# Computed Young's modulus and formation energy of crystals with the Heusler structure

This table gives the Young's modulus and formation energy of 12 crystals with the Heusler structure. Every value was computed with LDA using GPAW.

```
crystal,Young's modulus (GPa),formation energy (eV/atom)
TaGaCu2,86.5,0.07
Ni2AgSn,103.2,-0.10
ZrZnAg2,76.0,-0.15
MgZnAg2,81.8,-0.18
TiInCu2,149.4,-0.18
TiGaCu2,146.3,-0.29
TiAlCu2,177.6,-0.34
HfAlCu2,153.9,-0.37
Al2NiCu,184.9,-0.48
Li2AuPd,71.8,-0.49
NaLi2P,79.6,-0.61
ScNi2Sn,161.2,-0.64
```

Among all entries, TaGaCu2 shows the highest formation energy (0.07 eV/atom) and ScNi2Sn the lowest (-0.64 eV/atom). Comparing Young's modulus with formation energy across the entries reveals no clear pattern. Along the series TiAlCu2 -0.34 eV/atom, TiGaCu2 -0.29 eV/atom, TiInCu2 -0.18 eV/atom, only one element changes, moving down its group, and the formation energy rises at each step.